Each row of the table is one of 11 point defects in crystals that contain nickel. The columns give the maximum shift of a host atom, outward shift of the neighbours, density of states near the Fermi level and defect formation energy. All entries were obtained with r2SCAN in VASP.

| crystal | crystal structure | defect | max. shift of a host atom (Å) | mean outward shift of neighbours (Å) | DOS within 0.4 eV of the Fermi level (states/eV per atom) | defect formation energy (eV) |
|---|---|---|---|---|---|---|
| Al5Ni | P2/m | Ni-on-Al antisite (next to 8 Al and 4 Ni), cell of 36 atoms | 0.202 | -0.04 | 0.347 | -0.1 |
| CoNi | R-3m | Ni-on-Co antisite, cell of 32 atoms | 0.006 | 0.00 | 1.003 | 0.0 |
| Al5Ni4Cu | P4/m | Ni vacancy, cell of 29 atoms | 0.070 | -0.05 | 0.340 | 1.1 |
| Ni3PdRu4Si4 | Pm | Ru vacancy (site 1 of 4), cell of 23 atoms | 0.260 | -0.04 | 0.653 | 1.2 |
| Al2Ni | CdI2 type | Al vacancy, cell of 26 atoms | 0.051 | 0.02 | 0.431 | 1.3 |
| Al4Ni3Pt | P4/mmm | Al-on-Pt antisite, cell of 32 atoms | 0.058 | 0.02 | 0.365 | 1.7 |
| In2Ni | antifluorite | In vacancy, cell of 23 atoms | 0.106 | 0.07 | 0.448 | 1.8 |
| Co3NiSi8 | Pm-3m | Si vacancy, cell of 23 atoms | 0.028 | -0.01 | 0.347 | 2.5 |
| NiGe2 | fluorite | Ge-on-Ni antisite, cell of 24 atoms | 0.139 | 0.14 | 0.358 | 2.7 |
| Co2NiS4 | spinel | S vacancy, cell of 27 atoms | 0.278 | 0.16 | 0.616 | 2.7 |
| NiSi | Pmmn | Si-on-Ni antisite, cell of 32 atoms | 0.146 | 0.02 | 0.343 | 4.4 |

Where the defect formation energy is higher, the outward shift of the neighbours is mostly larger too. The Si vacancy in Co3NiSi8 does not fit this pattern when set beside the Al vacancy in Al2Ni. Its defect formation energy is higher, 2.5 eV against 1.3 eV. Its outward shift of the neighbours is smaller, -0.01 Å against 0.02 Å. A further counterexample is the Ru vacancy in Ni3PdRu4Si4 compared with the Ni-on-Co antisite in CoNi. The defect formation energy of the Ru vacancy in Ni3PdRu4Si4 is 1.2 eV. The defect formation energy of the Ni-on-Co antisite in CoNi is 0.0 eV. Even so, the outward shift of the neighbours of the Ru vacancy in Ni3PdRu4Si4 is smaller: -0.04 Å for the Ru vacancy in Ni3PdRu4Si4 against 0.00 Å for the Ni-on-Co antisite in CoNi. The S vacancy in Co2NiS4 has the largest outward shift of the neighbours of the table, 0.16 Å. The Ni vacancy in Al5Ni4Cu has the smallest, -0.05 Å. Taken together, the 4 crystals that contain aluminium average -0.01 Å in outward shift of the neighbours. The remaining crystals average 0.05 Å.